**Worked example with crystals of two elements: formation energy and isotopically pure lattice thermal conductivity at 300 K**

Below you will find 6 crystals of two elements. Their formation energy and isotopically pure lattice thermal conductivity at 300 K were calculated with PET-MAD-S 1.6, and UPET 0.3.1 was the program used.

```
crystal              formation energy (eV/atom)  lattice thermal conductivity at 300 K, single isotopes (W/(m K))
NaF (rock salt)                           −2.97                                                              21.0
ZnS (P6_3mc)                              −1.02                                                              39.4
MgSe (wurtzite)                           −1.47                                                              25.5
CaF2 (Pnma)                               −4.23                                                               2.9
Li2S (antifluorite)                       −1.53                                                              14.8
SiC (zinc blende)                         −0.34                                                             530.1
```

Next, compare isotopically pure lattice thermal conductivity at 300 K and formation energy. In this table, a higher isotopically pure lattice thermal conductivity at 300 K usually goes along with a higher formation energy. Not every pair follows it. Compare NaF and Li2S: the isotopically pure lattice thermal conductivity at 300 K of NaF is 21.0 W/(m K), that of Li2S is 14.8 W/(m K), but for the formation energy we find −2.97 eV/atom for NaF and −1.53 eV/atom for Li2S, so the formation energy of NaF is lower.